For 8 crystals of space group P3m1, Fermi velocity, net spin moment per atom and density of states near the Fermi level were calculated with LDA (VWN), using FLEUR MaX-R8.1. The results are collected below. Structure relaxation had been done beforehand with PBEsol. The mean atomic mass needs no calculation, since it follows from each formula.

| crystal | mean Fermi velocity (×10⁵ m/s) | net moment per atom (μB) | mean atomic mass (u) | DOS within 0.2 eV of the Fermi level (states/eV per atom) |
|---|---|---|---|---|
| MnCoPt2 | 1.91 | 1.1 | 126.0 | 2.003 |
| MnCoRu2 | 3.23 | 0.0 | 79.0 | 1.210 |
| Co2RhMo | 3.20 | 0.6 | 79.2 | 1.132 |
| TiVCN | 2.01 | 0.0 | 31.2 | 0.960 |
| CoCuAg | 3.51 | 0.5 | 76.8 | 0.922 |
| AlCoCu | 2.58 | 0.3 | 49.8 | 0.901 |
| MnMoSeS | 3.41 | 0.4 | 65.5 | 0.760 |
| MnBiSeS | 3.72 | 0.7 | 93.7 | 0.757 |

Crystals with higher mean atomic masses mostly have larger net spin moments per atom as well. MnCoRu2 and MnMoSeS go against this. MnCoRu2 has the higher mean atomic mass (79.0 u against 65.5 u), yet its net spin moment per atom, 0.0 μB, is smaller than that of MnMoSeS, 0.4 μB.